Calculations with PBEsol in Quantum ESPRESSO 7.5 gave the maximum gap near the Fermi level and maximum atomic spin moment shown below for 14 potassium vacancies.

\begin{tabular}{lrrrr}
\hline
crystal & crystal structure & defect & max. gap near the Fermi level (eV) & max. spin moment of an atom (μB) \\
\hline
K2AlF5 & P4/mmm & K vacancy, cell of 31 atoms & 6.8 & 0.058 \\
K2GeF6 & P-3m1 & K vacancy, cell of 26 atoms & 6.2 & 0.062 \\
K3Sb & Fm-3m & K vacancy (next to 8 K), cell of 31 atoms & 0.8 & 0.080 \\
KBe2BO3F2 & R32 & K vacancy, cell of 35 atoms & 6.5 & 0.081 \\
K3NbO8 & I-42m & K vacancy (8-fold site), cell of 23 atoms & 2.6 & 0.083 \\
KLaO2 & R-3m & K vacancy, cell of 27 atoms & 4.0 & 0.096 \\
KH2Br3O & Pc & K vacancy, cell of 27 atoms & 2.2 & 0.103 \\
K2PdCl4 & P4/mmm & K vacancy, cell of 27 atoms & 1.5 & 0.122 \\
K2S & antifluorite & K vacancy, cell of 23 atoms & 2.4 & 0.150 \\
K2SnO3 & Pnma & K vacancy, cell of 23 atoms & 2.4 & 0.263 \\
K4PtGeF12 & P-3m1 & K vacancy (site 2 of 2), cell of 35 atoms & 2.6 & 0.276 \\
KYSO & Pmm2 & K vacancy, cell of 31 atoms & 1.3 & 0.309 \\
K4NiPtH4 & P4/mmm & K vacancy (5-fold site), cell of 29 atoms & 0.5 & 0.341 \\
K2V2MnO7 & P-42\_1m & K vacancy, cell of 23 atoms & 0.7 & 3.449 \\
\hline
\end{tabular}

Most crystals with a larger maximum atomic spin moment show a smaller maximum gap near the Fermi level. Compare the K vacancy in K4PtGeF12 and the K vacancy in K3Sb. The maximum atomic spin moment is 0.276 μB for the K vacancy in K4PtGeF12 and 0.080 μB for the K vacancy in K3Sb, and the maximum gap near the Fermi level is 2.6 eV for the K vacancy in K4PtGeF12 and 0.8 eV for the K vacancy in K3Sb. The crystal with the larger maximum atomic spin moment thus has the larger maximum gap near the Fermi level, against the tendency. The maximum atomic spin moment of the K vacancy in K3Sb, 0.080 μB, is close to that of the K vacancy in KBe2BO3F2, 0.081 μB. Their maximum gaps near the Fermi level differ clearly: 0.8 eV against 6.5 eV. The maximum gap near the Fermi level is largest for the K vacancy in K2AlF5, at 6.8 eV, and smallest for the K vacancy in K4NiPtH4, at 0.5 eV.